# Debye temperature and density of crystals of space group Pm-3m

VASP 6.6.1 was used to calculate the Debye temperature and density of 8 crystals of space group Pm-3m with PBEsol, and the results were entered in the table.

| crystal | elastic Debye temperature (K) | density (g/cm³) |
|---|---|---|
| Li4H3Cl | 730.67 | 1.226 |
| GaCo3N | 545.47 | 8.567 |
| Ba3MgS4 | 279.96 | 4.026 |
| LaY3As4 | 331.00 | 5.854 |
| Y3ScS4 | 399.40 | 4.647 |
| ScPb3Se4 | 197.89 | 7.673 |
| Li8S3O | 578.95 | 1.748 |
| Mg4SeO3 | 651.62 | 3.710 |

No crystal in the table exceeded GaCo3N in density, which came to 8.567 g/cm³, and none fell below Li4H3Cl, at 1.226 g/cm³. The table showed a tendency for crystals of higher density to have a lower Debye temperature. Not every crystal followed this tendency. GaCo3N, with a density of 8.567 g/cm³, had a higher density than Ba3MgS4 (4.026 g/cm³), yet its Debye temperature of 545.47 K was higher than the 279.96 K of Ba3MgS4.